Calculated longitudinal speed of sound and transverse speed of sound for crystals of three elements

The table below lists the longitudinal speed of sound and transverse speed of sound of 13 crystals of three elements, calculated with PET-OMat-S in UPET.

```
crystal,longitudinal speed of sound (km/s),transverse speed of sound (km/s)
TiNbSi4 (F222),8.0,4.90
SrZrO3 (cubic perovskite),7.2,4.14
MnFeB (P4/nbm),6.7,4.05
ZrWN2 (Pmma),6.6,3.75
Hf3MoN4 (Imm2),6.0,3.38
LiYGe (P6_3mc),5.3,3.38
TaMoO4 (Cmmm),6.4,3.27
ZrRuSi2 (Pmn2_1),6.1,2.94
Sc2Al3Ni (P-3m1),5.8,2.84
HfTi2Te3 (P-62c),4.6,2.73
Ta3Co7W3 (R3m),5.1,2.73
TaNbN (P3m1),5.5,2.72
In3Ni3Sn2 (Pm),3.5,1.54
```

In most cases, the crystals with the higher longitudinal speed of sound also showed the higher transverse speed of sound. The trend did not hold for ZrRuSi2 compared with LiYGe. Although ZrRuSi2 had the higher longitudinal speed of sound (6.1 km/s versus 5.3 km/s), its transverse speed of sound (2.94 km/s) was lower than that of LiYGe (3.38 km/s). The highest longitudinal speed of sound in the table belonged to TiNbSi4, at 8.0 km/s, and the lowest to In3Ni3Sn2, at 3.5 km/s.